**Screening of crystals that contain silicon by minimum direct gap, formation energy, density and mean nearest-neighbour distance**

Here are 11 crystals that contain silicon with their minimum direct gap, formation energy, density and mean nearest-neighbour distance. Every value was computed with r2SCAN, and the runs were done in VASP.

| crystal | minimum direct gap (eV) | formation energy (eV/atom) | density (g/cm³) | mean nearest-neighbour distance (Å) |
|---|---|---|---|---|
| HgSiO3 (R32) | 0.97 | -1.5657 | 8.598 | 1.90 |
| Hf2SiPbO8 (Pm) | 1.95 | -2.7967 | 8.589 | 1.96 |
| ZrHfTiSiO8 (I-4) | 3.86 | -3.5111 | 6.408 | 1.82 |
| CuAgHgSiSe4 (I-4) | 0.16 | -0.3322 | 6.165 | 2.41 |
| Si2Ge3Sn (Pmn2_1) | 0.25 | 0.0531 | 4.606 | 2.42 |
| SiGe (R3m) | 1.07 | 0.0165 | 3.916 | 2.39 |
| Si3As3N (P6_3/m) | 1.51 | -0.0823 | 3.776 | 2.01 |
| YScSi2O7 (C2) | 5.49 | -3.5175 | 3.738 | 1.73 |
| Si5Ge3 (Cmm2) | 0.60 | 0.0100 | 3.541 | 2.38 |
| Si5Ge7P16 (P1) | 0.53 | 0.0727 | 3.207 | 2.26 |
| LiSiBS4 (I-4) | 3.46 | -0.8610 | 2.259 | 2.03 |

The highest formation energy belongs to Si5Ge7P16 and the lowest formation energy to YScSi2O7, with 0.0727 eV/atom and -3.5175 eV/atom respectively. Sorting the table by formation energy shows that the mean nearest-neighbour distance mostly increases along with it, in the sense that a higher formation energy tends to go with a larger mean nearest-neighbour distance. Compare Si5Ge7P16 with CuAgHgSiSe4: the formation energy is higher for Si5Ge7P16 (0.0727 eV/atom against -0.3322 eV/atom), while the mean nearest-neighbour distance is smaller (2.26 Å against 2.41 Å).